The table below lists volume per atom and formation energy for 12 crystals of space group Cm, calculated with PET-OMat-S+D3(BJ) in UPET. The mean atomic mass requires no calculation of the kind described here. It is fixed by the formula.

```
crystal       volume per atom (Å³)  formation energy (eV/atom)  mean atomic mass (u)
GaIn4P5                     24.387                     -0.2212                    68
In6Te2Se3S                  30.909                     -0.4313                   101
Rb2Au2I5Cl                  37.801                     -0.9775                   123
Cs6ZnSnTe6                  47.928                     -0.8480                   125
Zr2Se3S                     23.817                     -1.4259                    75
W2MoSeS5                    17.955                     -0.9075                    78
AlGaInSb3                   30.913                     -0.0429                    96
ScZnCuSe3                   23.377                     -0.8050                    68
Al2Ga5InSb8                 29.671                     -0.0605                    93
ScSb3Te2Se4                 27.202                     -0.5769                    98
ZrHfSn4Se4S8                23.224                     -0.8343                    73
LaSc5GaN7                   12.101                     -1.6594                    38
```

In general, the volume per atom is larger where the mean atomic mass is higher. Against the tendency, W2MoSeS5 shows a higher mean atomic mass than GaIn4P5 (78 u against 68 u) together with a smaller volume per atom (17.955 Å³ against 24.387 Å³). A mean volume per atom of 35.346 Å³ is found for the 3 crystals that contain tellurium, and one of 24.805 Å³ for the others. Among these crystals the volume per atom is largest for Cs6ZnSnTe6 (47.928 Å³) and smallest for LaSc5GaN7 (12.101 Å³).